Calculated values, PET-OMAD-S in UPET 0.3.1: Debye temperature, c-axis lattice thermal conductivity at 300 K and basal-plane thermal expansion coefficient at 300 K for 7 crystals of space group R-3m, one row per crystal.

```
crystal   elastic Debye temperature (K)  c-axis lattice thermal conductivity at 300 K (W/(m K))  basal-plane thermal expansion coefficient at 300 K (×10⁻⁶/K)
K4HgP2                              170                                                    0.99                                                            42
K4ZnP2                              209                                                    0.96                                                            35
GaAlN2                              834                                                   16.16                                                             9
YSc2InN4                            627                                                    7.13                                                            11
LiAlO2                              877                                                    8.35                                                            13
K4BeP2                              200                                                    1.04                                                            39
RbTlO2                              249                                                    2.76                                                            16
```

I get the lowest Debye temperature for K4HgP2 (170 K) and the highest Debye temperature for LiAlO2 (877 K). On the whole the Debye temperature falls as the basal-plane thermal expansion coefficient at 300 K rises, with some exceptions.

Compare LiAlO2 and GaAlN2. The basal-plane thermal expansion coefficient at 300 K of LiAlO2 is larger (13 ×10⁻⁶/K against 9 ×10⁻⁶/K), and still its Debye temperature is higher (877 K against 834 K). Mean Debye temperature: 193 K over the 3 crystals that contain potassium, 647 K over all others.